**Table of bulk modulus and maximum zone-centre phonon frequency without LO shift for crystals of four elements**

These are calculated values, not measured ones: bulk modulus and maximum zone-centre phonon frequency without LO shift for 15 crystals of four elements, computed with PET-OMat-S+D3(BJ) using UPET 0.3.1.

| crystal | structure | bulk modulus (GPa) | max. phonon at Γ, no LO shift (cm⁻¹) |
|---|---|---|---|
| BaTa2Nb2O11 | R-3m | 85 | 973.22 |
| Al2Ga2InP5 | R3m | 79 | 469.29 |
| ScInB2S6 | R-3 | 76 | 836.34 |
| TaVMo2O11 | R3m | 67 | 993.38 |
| AlGa2SbAs2 | I-4m2 | 62 | 358.57 |
| GaB3P2N2 | Imm2 | 56 | 1166.23 |
| AlInSbAs | P3m1 | 53 | 298.79 |
| ZrSnN2Cl2 | C2/m | 48 | 662.48 |
| AlGaIn3Sb5 | Cm | 45 | 301.67 |
| Cd4Te2SeS | R3m | 45 | 262.05 |
| ZrHfSnS6 | P3m1 | 41 | 360.60 |
| Bi5SbTe8Se | Cm | 39 | 150.63 |
| BiSb3Te3Se3 | R3m | 38 | 188.31 |
| ScSb3Te4Se2 | Pm | 37 | 222.22 |
| Cs3La3Si2Br4 | Cc | 19 | 296.27 |

Cs3La3Si2Br4 sits at the low end with a bulk modulus of 19 GPa, and BaTa2Nb2O11 at the high end with 85 GPa. There is a tendency for the maximum zone-centre phonon frequency without LO shift to be higher where the bulk modulus is higher. The trend breaks for Al2Ga2InP5 and GaB3P2N2. Although Al2Ga2InP5 has the higher bulk modulus of the two (79 GPa and 56 GPa), its maximum zone-centre phonon frequency without LO shift is lower, at 469.29 cm⁻¹ against 1166.23 cm⁻¹. The mean bulk modulus is 40 GPa among the 4 crystals that contain selenium and 57 GPa among the others.

These results do not establish that all the crystals can be made, and some of them have only been described on paper.